Here we look at 11 crystals of space group P4mm that contain ruthenium. Their density and lattice parameter a were calculated with PBEsol, using the unnamed plane-wave code, and are given in the table. Only the mean atomic mass is not a calculated result here. It follows from the formula alone.

```
crystal        density (g/cm³)  mean atomic mass (u)  a (Å)
AlGaNi2Cu2Ru2              9.3                    68  2.920
PdRu5Si5Ge                 8.5                    69  3.132
AlNiRuMo                   9.0                    71  2.804
GaCoCuRu                  10.0                    73  2.926
AlGaCu2Rh2Ru2             10.2                    79  2.950
TaAlNiRu                  11.1                    92  2.992
TiIrRuGe                  12.1                   103  3.133
TaCuRhRu                  13.3                   112  3.142
NbCuPtRu                  13.0                   113  3.204
TaNbRu2                   12.7                   119  3.030
HfTaNbRu3                 13.2                   126  3.109
```

Of all the crystals in the table, NbCuPtRu has the largest lattice parameter a (3.204 Å) and AlNiRuMo the smallest (2.804 Å). Crystals with a higher density mostly also have a larger lattice parameter a. This does not hold for AlGaCu2Rh2Ru2 and PdRu5Si5Ge, though: the density of AlGaCu2Rh2Ru2 is higher (10.2 g/cm³ compared with 8.5 g/cm³), yet its lattice parameter a is smaller than that of PdRu5Si5Ge (2.950 Å compared with 3.132 Å). HfTaNbRu3 and TiIrRuGe also break the pattern: HfTaNbRu3 has the higher density (13.2 g/cm³ against 12.1 g/cm³), yet its lattice parameter a of 3.109 Å is smaller than the 3.133 Å of TiIrRuGe. We split the table into the 4 crystals that contain aluminium and the others. The mean lattice parameter a is 2.917 Å for the first group and 3.097 Å for the second.